## Computed Debye temperature, density, mean nearest-neighbour distance and Young's modulus for a set of crystals of space group Amm2 that contain nitrogen

This memo collects calculated Debye temperature, density, mean nearest-neighbour distance and Young's modulus for 11 crystals of space group Amm2 that contain nitrogen. The calculations were run with PET-MAD-S 1.6 in UPET.

```
crystal	elastic Debye temperature (K)	density (g/cm³)	mean nearest-neighbour distance (Å)	Young's modulus (GPa)
Sc2Al3InN6	849	5.1	2.041	380.4
TaNbVCN2	597	9.3	2.072	373.2
Nb3V2CN4	802	7.4	2.161	489.7
Hf3Ti2NbN6	529	10.2	2.162	325.5
TaWMoN3	488	13.5	2.177	355.9
Ta2W3MoN6	453	14.6	2.185	337.1
Hf3Nb5C5N3	568	9.9	2.222	376.4
Hf3Nb5C7N	612	9.8	2.238	426.1
Nb6SiC2N3	595	7.4	2.275	323.2
Nb6Si2CN3	510	7.1	2.297	240.8
GaIn3Sb3N	214	5.9	2.410	59.0
```

The Debye temperature and the Young's modulus mostly move in the same direction. A crystal with a higher Debye temperature usually also has a higher Young's modulus. Compare Nb6SiC2N3 and TaWMoN3: the Debye temperature is higher for Nb6SiC2N3 (595 K as opposed to 488 K), yet the Young's modulus of Nb6SiC2N3 is lower, at 323.2 GPa against 355.9 GPa. The highest Debye temperature in the table belongs to Sc2Al3InN6 (849 K), and the lowest belongs to GaIn3Sb3N (214 K).